## Computed maximum atomic spin moment, mean nearest-neighbour distance, formation energy and degree of spin polarisation near the Fermi level for a set of crystals that contain nickel

This table lists 11 crystals that contain nickel together with their maximum atomic spin moment, mean nearest-neighbour distance, formation energy and degree of spin polarisation near the Fermi level, each computed with PBE+D3(BJ) as implemented in VASP 6.6.1.

\begin{tabular}{lrrrrr}
\hline
crystal & structure & max. spin moment of an atom (μB) & mean nearest-neighbour distance (Å) & formation energy (eV/atom) & degree of spin polarisation (\%) \\
\hline
CrNiO4 & C2/m & 1.88 & 1.90 & -1.19 & 95 \\
FeNiO4 & R-3m & 1.79 & 1.89 & -0.91 & 100 \\
ZnNiBrN & R3m & 1.27 & 2.23 & 0.16 & 17 \\
NiIrCl6 & C2 & 1.13 & 2.33 & -0.62 & 82 \\
NiPSeS2 & C2 & 1.09 & 2.16 & -0.26 & 0 \\
NiRhCl6 & C2 & 0.88 & 2.31 & -0.67 & 94 \\
Ni2PBr2Cl & Pmm2 & 0.78 & 2.34 & -0.36 & 0 \\
CoNiO4 & R-3m & 0.74 & 1.88 & -0.78 & 70 \\
Co3Ni2Si3Ge2 & Cmmm & 0.53 & 2.35 & -0.38 & 16 \\
VNiS4 & P-6m2 & 0.41 & 2.29 & -0.57 & 35 \\
CdNiO4 & Amm2 & 0.18 & 1.96 & -0.32 & 17 \\
\hline
\end{tabular}

In broad terms, the degree of spin polarisation near the Fermi level tends to be lower where the formation energy is higher. ZnNiBrN and Ni2PBr2Cl run counter to this tendency. The formation energy of ZnNiBrN (0.16 eV/atom) exceeds that of Ni2PBr2Cl (-0.36 eV/atom), whereas the degree of spin polarisation near the Fermi level of ZnNiBrN (17 %) is higher than that of Ni2PBr2Cl (0 %). The 4 crystals that contain oxygen have a mean formation energy of -0.80 eV/atom, compared with -0.39 eV/atom for the remainder. ZnNiBrN shows the highest formation energy of the set (0.16 eV/atom). At the other end lies CrNiO4, with -1.19 eV/atom. It should be borne in mind that such calculations cannot show whether every crystal considered here can be made, and some are purely hypothetical.